**Crystals that contain tellurium: transverse speed of sound, bulk modulus and volume per atom**

The table lists the transverse speed of sound, bulk modulus and volume per atom of 15 crystals that contain tellurium, calculated with PET-OMAD-S in UPET.

```json
[
  {"crystal": "Cd4TeS3 (R-3m)", "transverse speed of sound (km/s)": 2.12, "bulk modulus (GPa)": 71.2, "volume per atom (Å³)": 21.4},
  {"crystal": "Zn4Te3O (P-43m)", "transverse speed of sound (km/s)": 2.18, "bulk modulus (GPa)": 62.4, "volume per atom (Å³)": 23.0},
  {"crystal": "ZnBe3Te4 (P-43m)", "transverse speed of sound (km/s)": 2.59, "bulk modulus (GPa)": 55.4, "volume per atom (Å³)": 23.6},
  {"crystal": "SrGeTeS6 (P-31c)", "transverse speed of sound (km/s)": 2.23, "bulk modulus (GPa)": 49.4, "volume per atom (Å³)": 24.4},
  {"crystal": "Li2YSbTe3Se (Pm)", "transverse speed of sound (km/s)": 1.89, "bulk modulus (GPa)": 34.6, "volume per atom (Å³)": 26.3},
  {"crystal": "GePb4TeSe4 (R3m)", "transverse speed of sound (km/s)": 1.66, "bulk modulus (GPa)": 46.1, "volume per atom (Å³)": 27.9},
  {"crystal": "ZnCd3TeSe3 (R3m)", "transverse speed of sound (km/s)": 1.74, "bulk modulus (GPa)": 50.4, "volume per atom (Å³)": 28.0},
  {"crystal": "WSnTe2Se2 (P-1)", "transverse speed of sound (km/s)": 1.46, "bulk modulus (GPa)": 27.5, "volume per atom (Å³)": 28.2},
  {"crystal": "Sb4Te3Se3 (C2/m)", "transverse speed of sound (km/s)": 1.62, "bulk modulus (GPa)": 32.0, "volume per atom (Å³)": 29.3},
  {"crystal": "Pb3Te2S (P-3m1)", "transverse speed of sound (km/s)": 1.53, "bulk modulus (GPa)": 45.3, "volume per atom (Å³)": 30.7},
  {"crystal": "Mg2HgTe2Se (I-4m2)", "transverse speed of sound (km/s)": 1.44, "bulk modulus (GPa)": 39.2, "volume per atom (Å³)": 31.2},
  {"crystal": "MgSn2Pb3Te6 (C2/m)", "transverse speed of sound (km/s)": 1.77, "bulk modulus (GPa)": 44.1, "volume per atom (Å³)": 31.3},
  {"crystal": "K2AlInTe4 (I-42m)", "transverse speed of sound (km/s)": 1.62, "bulk modulus (GPa)": 19.1, "volume per atom (Å³)": 32.2},
  {"crystal": "MgIn4CdTe8 (F-43m)", "transverse speed of sound (km/s)": 1.41, "bulk modulus (GPa)": 42.4, "volume per atom (Å³)": 32.5},
  {"crystal": "ZnCd3Hg4Te8 (Cm)", "transverse speed of sound (km/s)": 1.38, "bulk modulus (GPa)": 40.9, "volume per atom (Å³)": 33.6}
]
```

Of all the crystals listed, ZnCd3Hg4Te8 has the largest volume per atom (33.6 Å³) and Cd4TeS3 the smallest (21.4 Å³). A larger volume per atom mostly goes with a lower transverse speed of sound in this table. MgSn2Pb3Te6 goes against this tendency. Its volume per atom is larger than that of WSnTe2Se2 (31.3 Å³ against 28.2 Å³), yet its transverse speed of sound, 1.77 km/s, is higher than the 1.46 km/s of WSnTe2Se2. Splitting the table, the 3 crystals that contain magnesium give a mean volume per atom of 31.7 Å³ and the remaining ones 27.4 Å³.